Elemental crystals with their computed density of states near the Fermi level, product of resistivity and mean free path, Drude plasma energy and Fermi velocity

For 8 elemental crystals, the table gives the density of states near the Fermi level, product of resistivity and mean free path, Drude plasma energy and Fermi velocity. These are calculated values, obtained with r2SCAN+rVV10 in VASP 6.6.1.

```
crystal   DOS within 0.2 eV of the Fermi level (states/eV per atom)  resistivity × mean free path (×10⁻¹⁶ Ω m²)  Drude plasma energy (eV)  mean Fermi velocity (×10⁵ m/s)
Li (fcc)                                                       0.46                                       9.578                       6.9                             8.8
Fe (bcc)                                                       0.74                                       6.605                       6.9                             4.4
W (bcc)                                                        0.39                                       8.601                       7.7                             8.6
V (bcc)                                                        1.64                                       3.529                       8.2                             4.2
Au (fcc)                                                       0.27                                       8.460                       9.2                            14.3
Ag (fcc)                                                       0.25                                       8.415                       9.4                            14.8
Pb (fcc)                                                       0.48                                       8.097                       9.6                            14.8
Ru (fcc)                                                       1.03                                       3.506                      10.8                             7.1
```

The density of states near the Fermi level mostly runs against the Fermi velocity. Crystals whose Fermi velocity is higher generally show a lower density of states near the Fermi level. There are exceptions, Pb among them. Its Fermi velocity (14.8 ×10⁵ m/s) is higher than that of W (8.6 ×10⁵ m/s), while its density of states near the Fermi level (0.48 states/eV per atom) is higher than that of W (0.39 states/eV per atom). The 3 crystals that have the bcc structure have a mean Fermi velocity of 5.7 ×10⁵ m/s. The others average 12.0 ×10⁵ m/s.